**Gap between filled and empty levels and defect formation energy of point defects in crystals that contain gallium**

This page collects calculated values of gap between filled and empty levels and defect formation energy for 10 point defects in crystals that contain gallium. All calculations were carried out in VASP 6.6.1 with PBE.

\begin{tabular}{lrrrr}
\hline
crystal & crystal structure & defect & gap between filled and empty levels (eV) & defect formation energy (eV) \\
\hline
Ga2In2AsN3 & Pm & N vacancy (site 3 of 3), cell of 31 atoms & 0.00 & 1.6 \\
AlGa3P4 & Amm2 & Al interstitial, cell of 33 atoms & 0.00 & 3.1 \\
Ga2In2SbAs3 & Pm & As-on-Ga antisite (next to 4 As), cell of 32 atoms & 0.00 & 1.5 \\
Al3GaAs2P2 & Pmm2 & Al vacancy (site 2 of 3), cell of 31 atoms & 0.00 & 3.8 \\
AlGa6InN8 & P-42m & Ga vacancy (site 1 of 3), cell of 31 atoms & 0.00 & 6.8 \\
CsGaS2 & C2/c & Ga vacancy, cell of 31 atoms & 0.04 & 4.0 \\
Al2GaInN4 & P222\_1 & Al vacancy (site 2 of 2), cell of 31 atoms & 0.07 & 8.8 \\
AlGa2InO6 & Cm & O vacancy (next to 2 Al and 1 Ga), cell of 29 atoms & 1.12 & 4.5 \\
ScGaO3 & Cm & Ga-on-Sc antisite (6-fold site), cell of 30 atoms & 2.56 & 4.4 \\
ScAlGa6O12 & P1 & Sc-on-Ga antisite (site 1 of 6), cell of 40 atoms & 2.75 & -4.2 \\
\hline
\end{tabular}

Averaged over the 3 crystals that contain oxygen, the gap between filled and empty levels is 2.14 eV. The remaining crystals average 0.02 eV. The gaps between filled and empty levels and defect formation energies listed here do not follow each other in any evident way. Only neutral defects are treated, and the energies assume that atoms are exchanged with the pure elements.